# Films that contain hafnium and their mean nearest-neighbour distance, electron affinity, minimum direct gap and ionisation energy

The table lists the mean nearest-neighbour distance, electron affinity, minimum direct gap and ionisation energy of 8 films that contain hafnium. All values were calculated with PBEsol in the unnamed plane-wave code.

```
crystal         crystal structure   film  mean nearest-neighbour distance (Å)  electron affinity (eV)  minimum direct gap (eV)  ionisation energy (eV)
BaHfAs2(11-20)               R-3m  8.0 Å                                2.748                   3.264                    0.163                   3.427
HfCdO3(11-20)                 R3c  8.3 Å                                2.045                   4.121                    2.201                   6.322
HfSiO4(100)                Pmn2_1  8.9 Å                                1.790                   2.535                    3.196                   5.731
Sr2HfSiO6(110)              Fm-3m  8.2 Å                                1.950                   3.894                    1.300                   5.193
HfTiSe4(010)                   Pc  6.5 Å                                2.453                   5.003                    1.041                   6.038
HfTiO4(001)                  P2/c  7.6 Å                                1.933                   3.724                    2.381                   6.105
HfSnO4(100)                  Cmmm  6.8 Å                                1.999                   5.915                    1.849                   7.733
Na2HfZnO4(010)               C2/m  4.7 Å                                2.038                   2.768                    1.330                   4.040
```

The minimum direct gap and the mean nearest-neighbour distance tend to move in opposite directions. A larger minimum direct gap mostly goes with a smaller mean nearest-neighbour distance. Compare HfCdO3(11-20) and Sr2HfSiO6(110). HfCdO3(11-20) has a larger minimum direct gap, 2.201 eV against 1.300 eV. Yet its mean nearest-neighbour distance is larger, 2.045 Å against 1.950 Å.